**Crystals that contain nickel: formation energy, volume per atom, density and density of states near the Fermi level**

What follows are the calculated formation energy, volume per atom, density and density of states near the Fermi level of 8 crystals that contain nickel. The method was PBE, and the program was VASP 6.6.1.

```
crystal    structure  formation energy (eV/atom)  volume per atom (Å³)  density (g/cm³)  DOS within 0.2 eV of the Fermi level (states/eV per atom)
TiCoNiSi6       I4mm                       -0.38                 14.27            4.319                                                       0.35
YAlNi          P-62m                       -0.61                 18.27            5.289                                                       0.77
BeAl2Ni3        Cmmm                       -0.55                 11.14            5.939                                                       0.49
Al2NiAg         C2/m                       -0.20                 14.65            6.247                                                       0.38
NiTe2      CdI2 type                       -0.22                 23.24            7.475                                                       0.57
NiAg            R-3m                        0.27                 14.34            9.643                                                       1.05
NiPtSiGe        P2_1                       -0.31                 14.42           10.206                                                       0.41
Ni4WMo3        P-6m2                        0.15                 13.54           10.833                                                       1.01
```

The formation energy spans a range from -0.61 eV/atom for YAlNi to 0.27 eV/atom for NiAg. Crystals with a higher density tend to have a higher formation energy as well. Compare NiPtSiGe with Al2NiAg. The density is 10.206 g/cm³ for NiPtSiGe and 6.247 g/cm³ for Al2NiAg. The formation energy is -0.31 eV/atom for NiPtSiGe and -0.20 eV/atom for Al2NiAg. So NiPtSiGe has the higher density but the lower formation energy. The 3 crystals that contain aluminium have a mean formation energy of -0.45 eV/atom. The others average -0.10 eV/atom. A known trait of PBE is slightly too large volumes. The densities it gives are correspondingly a bit too low.